**Calculated effective hole mass, lattice parameter b and formation energy of crystals of space group P-1 that contain sulfur**

Below, 9 crystals of space group P-1 that contain sulfur are listed together with their effective hole mass, lattice parameter b and formation energy, which were obtained from r2SCAN+D3(BJ) calculations in VASP.

```
crystal,hole mass (mₑ),b (Å),formation energy (eV/atom)
Sn3Se4S2,0.895,6.53,-0.48
Sn3Se2S4,0.813,6.43,-0.53
Hf4TiSnS12,0.765,6.88,-1.59
Hf3Se2S4,0.748,6.34,-1.78
Zr3Se2S4,0.727,6.42,-1.77
Hg4Se3S,0.693,7.90,-0.21
Bi4Sb2Te3Se4S2,0.547,7.22,-0.30
Bi6Te3Se4S2,0.441,7.29,-0.35
Hf2TeSeS2,0.318,7.46,-1.58
```

Of all entries, Hg4Se3S has the largest lattice parameter b, at 7.90 Å, while Hf3Se2S4 has the smallest, at 6.34 Å. A tendency is seen for the lattice parameter b to rise with the formation energy: a higher formation energy mostly goes with a larger lattice parameter b.

An exception is found in Sn3Se4S2 and Hf2TeSeS2: the formation energy of Sn3Se4S2 is higher (−0.48 eV/atom against −1.58 eV/atom), yet its lattice parameter b is smaller (6.53 Å against 7.46 Å). The 3 crystals that contain tellurium have a mean lattice parameter b of 7.32 Å. For the others, the mean is 6.75 Å.